This data set lists the ionisation energy, minimum direct gap and surface energy of 14 films with (010) faces, all calculated with r2SCAN in GPAW.

| crystal | crystal structure | film | ionisation energy (eV) | minimum direct gap (eV) | surface energy (J/m²) |
|---|---|---|---|---|---|
| OsP2(010) | Pnnm | 17.7 Å | 5.65 | 0.8 | 2.0 |
| ZrHfO4(010) | Pmmn | 5.4 Å | 4.94 | 3.0 | 1.9 |
| TiGeO4(010) | Cmmm | 12.9 Å | 8.11 | 1.7 | 1.1 |
| CaC2(010) | C2/c | 4.1 Å | 6.15 | 3.9 | 0.9 |
| Ta2O5(010) | Cmmm | 13.1 Å | 5.88 | 2.5 | 0.8 |
| GaAlAs2(010) | Cm | 10.0 Å | 5.56 | 2.0 | 0.7 |
| Zn2BeSeS2(010) | Imm2 | 5.6 Å | 5.89 | 3.0 | 0.6 |
| AlIn2SbAs2(010) | Imm2 | 8.6 Å | 4.90 | 1.0 | 0.6 |
| GaAlSb2(010) | Pmc2_1 | 15.0 Å | 4.85 | 1.0 | 0.6 |
| GaIn2SbAs2(010) | Cm | 6.4 Å | 5.01 | 1.0 | 0.6 |
| AlGa2As3(010) | Cmc2_1 | 3.5 Å | 5.69 | 2.6 | 0.5 |
| Pb4Te2SeS(010) | C2/m | 11.0 Å | 4.62 | 0.6 | 0.4 |
| Al2InBi2As(010) | Cm | 4.5 Å | 5.00 | 1.5 | 0.4 |
| CaCl2(010) | Pnnm | 16.0 Å | 8.14 | 5.9 | 0.3 |

The largest minimum direct gap in the table belongs to CaCl2(010), at 5.9 eV. The smallest belongs to Pb4Te2SeS(010), at 0.6 eV. Looking at the ionisation energy and the minimum direct gap side by side, the two tend to rise together. TiGeO4(010) and ZrHfO4(010) go against this tendency. The ionisation energy of TiGeO4(010) (8.11 eV) is higher than that of ZrHfO4(010) (4.94 eV), yet its minimum direct gap (1.7 eV) is smaller than the minimum direct gap of ZrHfO4(010) (3.0 eV). Another case is OsP2(010), whose ionisation energy of 5.65 eV is higher than the 5.00 eV of Al2InBi2As(010), while its minimum direct gap, 0.8 eV, is smaller than the 1.5 eV of Al2InBi2As(010).